### Values of formation energy and mean nearest-neighbour distance for crystals that contain iridium

Calculated formation energy and mean nearest-neighbour distance are given here for 9 crystals that contain iridium. The method is LDA, and the program is VASP.

```
crystal    structure  formation energy (eV/atom)  mean nearest-neighbour distance (Å)
Al6CuIr        P-6m2                      -0.309                               2.4698
IrSn          P6/mmm                      -0.192                               2.7076
Ir5Ru           C2/m                      -0.019                               2.6825
TiIrO3           R3c                      -2.024                               1.9684
IrRuO4        I4_1md                      -1.336                               1.9334
Ir4Si3Ge          R3                      -0.516                               2.4716
AlCu9PtIr       Imm2                      -0.073                               2.5142
PdIr2Si3        P4mm                      -0.550                               2.4190
Pd3Ir          P-6m2                       0.077                               2.7012
```

In most pairs of crystals, the one with the higher formation energy also has the larger mean nearest-neighbour distance. One exception is Ir5Ru. Its formation energy of -0.019 eV/atom exceeds the -0.192 eV/atom of IrSn. Its mean nearest-neighbour distance, 2.6825 Å, is nevertheless smaller than the 2.7076 Å of IrSn. The mean nearest-neighbour distance ranges from 1.9334 Å for IrRuO4 to 2.7076 Å for IrSn.